## Calculated change in volume per atom and distance to the site's neighbours of sodium-doped crystals that contain oxygen

Here we look at 10 sodium-doped crystals that contain oxygen. Their change in volume per atom and distance to the site's neighbours were calculated in VASP with PBEsol, and the table below shows the results.

```
crystal    crystal structure                      defect  change in volume (%)  mean distance to neighbours (Å)
Ba5SrO6                 C2/m  Na-doped, cell of 24 atoms                -2.329                             2.79
Ba2ZrTaO6             P4/mmm  Na-doped, cell of 30 atoms                -1.119                             2.93
Ba2TiMnO6              Fm-3m  Na-doped, cell of 40 atoms                -0.820                             2.75
Sr2TiTaO6             P4/mmm  Na-doped, cell of 40 atoms                -0.645                             2.84
Sr2ZrSnO6               I4/m  Na-doped, cell of 30 atoms                -0.039                             2.77
Ag5Pb2O6               P-31m  Na-doped, cell of 26 atoms                 0.784                             2.27
IrO2                P4_2/mnm  Na-doped, cell of 24 atoms                 1.686                             2.12
LiTaGeO5                C2/c  Na-doped, cell of 32 atoms                 2.199                             2.22
MgAlInO4                 R3m  Na-doped, cell of 28 atoms                 2.242                             2.15
HfSiO4              I4_1/amd  Na-doped, cell of 36 atoms                 2.312                             2.35
```

Of all the crystals here, Na-doped Ba2ZrTaO6 has the largest distance to the site's neighbours (2.93 Å), while Na-doped IrO2 has the smallest (2.12 Å). On the whole, the distance to the site's neighbours falls as the change in volume per atom rises: where the change in volume per atom is larger, the distance to the site's neighbours is usually smaller. You can see an exception in Na-doped HfSiO4 and Na-doped IrO2: Na-doped HfSiO4 has the larger change in volume per atom of the two, 2.312 % compared with 1.686 %, and still its distance to the site's neighbours (2.35 Å) is larger than that of Na-doped IrO2 (2.12 Å). A mean distance to the site's neighbours of 2.82 Å is found for the 3 crystals that contain barium, against 2.39 Å for all the others.